We calculate the electron affinity, ionisation energy and minimum direct gap of 11 films with (010) faces with r2SCAN in the unnamed code, and the following table reports the results. A relaxation with PBE precedes these calculations and fixes the crystal structures.

| crystal | crystal structure | film | electron affinity (eV) | ionisation energy (eV) | minimum direct gap (eV) |
|---|---|---|---|---|---|
| GaIn5As6(010) | Cm | 13.0 Å | 4.3 | 5.074 | 0.78 |
| Al3InSb2P2(010) | Cm | 6.3 Å | 4.8 | 5.420 | 0.58 |
| Ag4GeCS6(010) | Cm | 17.7 Å | 4.7 | 5.727 | 1.03 |
| ScAlIn2N4(010) | Cm | 6.9 Å | 3.5 | 5.093 | 1.56 |
| Nb2Se3(010) | P2_1/m | 5.2 Å | 4.4 | 4.858 | 0.41 |
| Sc3Al2N5(010) | Immm | 4.4 Å | 2.3 | 3.922 | 1.65 |
| MgCd3O4(010) | Cm | 5.3 Å | 4.3 | 5.882 | 1.56 |
| GaIn3N4(010) | Cm | 5.2 Å | 4.8 | 5.408 | 0.66 |
| SiGe(010) | Amm2 | 9.9 Å, H-capped | 3.4 | 4.627 | 1.24 |
| Na3ScCl6(010) | P2_1/c | 7.2 Å | 3.3 | 7.372 | 4.11 |
| K2NaAlAs2(010) | Ibam | 7.6 Å | 1.0 | 2.006 | 1.31 |

As a rule, though not without exception, the crystals with the larger electron affinity show the smaller minimum direct gap. One exception concerns MgCd3O4(010) and SiGe(010): MgCd3O4(010) has the larger electron affinity, 4.3 eV compared with 3.4 eV, but its minimum direct gap, 1.56 eV, is larger than the 1.24 eV of SiGe(010). The tendency fails again for GaIn3N4(010) and Nb2Se3(010). GaIn3N4(010) has the larger electron affinity, 4.8 eV against 4.4 eV, while its minimum direct gap of 0.66 eV remains larger than the 0.41 eV we find for Nb2Se3(010). The minimum direct gap spans a range from 0.41 eV for Nb2Se3(010) to 4.11 eV for Na3ScCl6(010). The 3 crystals that contain scandium have a mean minimum direct gap of 2.44 eV, the others one of 0.95 eV.